### Point defects in crystals that contain germanium: maximum gap near the Fermi level and maximum shift of a host atom

Below are r2SCAN+rVV10 results for 15 point defects in crystals that contain germanium. The calculations were run in VASP and give the maximum gap near the Fermi level and maximum shift of a host atom of each crystal.

```
crystal,crystal structure,defect,max. gap near the Fermi level (eV),max. shift of a host atom (Å)
GeSnO2,P4/nmm,"Sn-on-Ge antisite, cell of 32 atoms",0.620,0.074
Ge2Sb2Te5,P-3m1,"Sb-on-Ge antisite, cell of 36 atoms",0.219,0.140
Ge2Bi2Te5,P-3m1,"Te vacancy (next to 6 Ge), cell of 35 atoms",0.343,0.156
GeC,P6_3/mmc,"H interstitial, cell of 37 atoms",0.473,0.205
GeBi2Se4,R3m,"Bi vacancy (site 2 of 2), cell of 27 atoms",0.348,0.488
ScGe2SbTe5,P3m1,"Sb vacancy, cell of 35 atoms",0.629,0.254
GeSnTeS,R3m,"Ge-on-Sn antisite, cell of 28 atoms",0.526,0.170
Ge2TeSe,R3m,"Ge-on-Se antisite, cell of 28 atoms",0.401,0.122
GeSb2Te4,R3m,"Sb vacancy (site 1 of 2), cell of 27 atoms",0.309,0.264
GeO,P4/nmm,"O vacancy, cell of 31 atoms",0.445,0.072
ScGeBi3Te7,P3m1,"Te vacancy (site 4 of 7), cell of 35 atoms",0.384,0.251
GeBiSbTe4,R3m,"Bi vacancy, cell of 27 atoms",0.768,0.259
GeBi2Te4,R3m,"Ge-on-Bi antisite (site 2 of 2), cell of 28 atoms",0.574,0.256
GeSe,Pnma,"Ge vacancy, cell of 31 atoms",1.136,0.207
GeBi3SbTe7,P3m1,"Te interstitial, cell of 37 atoms",0.514,1.083
```

No clear trend links the maximum gap near the Fermi level to the maximum shift of a host atom here. Of all crystals listed, the Te interstitial in GeBi3SbTe7 has the largest maximum shift of a host atom (1.083 Å). The O vacancy in GeO has the smallest maximum shift of a host atom (0.072 Å). 6 crystals in the table contain bismuth. Their mean maximum shift of a host atom is 0.415 Å. The remaining crystals average 0.168 Å.